### Density and volume per atom of crystals of space group Cmmm that contain silver

For 7 crystals of space group Cmmm that contain silver, the density and volume per atom were calculated with PBE in VASP. The results are listed in the table below. Unlike the calculated properties, the mean atomic mass requires nothing beyond the formula.

```
crystal    mean atomic mass (u)  density (g/cm³)  volume per atom (Å³)
Li3AgB5                      20            2.741                 12.30
AgSi2                        55            3.667                 24.76
Al3Ag4                       73            6.639                 18.31
AgPbCl3                      84            3.859                 36.27
Ag                          108            9.295                 19.27
AgSn2SeI3                   115            4.321                 44.19
AgSn2                       115            7.737                 24.70
```

As a rule, a higher density goes with a higher mean atomic mass, though not in every case. The tendency does not hold for Ag and AgSn2SeI3. The density of Ag, 9.295 g/cm³, is higher than that of AgSn2SeI3, 4.321 g/cm³, but its mean atomic mass, 108 u, is lower than the 115 u of AgSn2SeI3. Although its atoms are heavier on average, AgSn2SeI3 is the less dense of the two. Its atoms take up more room, 44.19 Å³ compared with 19.27 Å³ for Ag. Since density is mean atomic mass over volume per atom, this difference in volume decides the result. The density is highest for Ag (9.295 g/cm³) and lowest for Li3AgB5 (2.741 g/cm³).